**Table of elastic constant C11, Young's modulus and maximum zone-centre phonon frequency without LO shift: crystals of three elements**

The table lists elastic constant C11, Young's modulus and maximum zone-centre phonon frequency without LO shift for 10 crystals of three elements. All values were calculated with SCAN in VASP.

| crystal | structure | C11 (GPa) | Young's modulus (GPa) | max. phonon at Γ, no LO shift (cm⁻¹) |
|---|---|---|---|---|
| YRuBi | half-Heusler | 169.84 | 100 | 151.3 |
| ZrPtGe | half-Heusler | 259.34 | 206 | 232.3 |
| Al4Sb3As | I-42m | 93.03 | 88 | 356.4 |
| Al2SbAs | P-4m2 | 121.68 | 95 | 369.0 |
| Al3SbAs2 | P3m1 | 126.56 | 100 | 382.0 |
| Al4As3P | P-43m | 118.62 | 115 | 399.9 |
| SrZrO3 | cubic perovskite | 348.43 | 246 | 584.6 |
| YAlN2 | P4/mmm | 380.90 | 337 | 628.4 |
| MgTiO3 | cubic perovskite | 385.98 | 258 | 652.6 |
| GaB3P4 | P-43m | 252.96 | 274 | 722.5 |

As a rule, where the maximum zone-centre phonon frequency without LO shift is higher, the Young's modulus is higher too. Against the trend, Al3SbAs2 has a higher maximum zone-centre phonon frequency without LO shift than ZrPtGe, 382.0 cm⁻¹ against 232.3 cm⁻¹, and a Young's modulus that is lower, 100 GPa against 206 GPa. GaB3P4 has the highest maximum zone-centre phonon frequency without LO shift in the table, 722.5 cm⁻¹. YRuBi has the lowest, 151.3 cm⁻¹.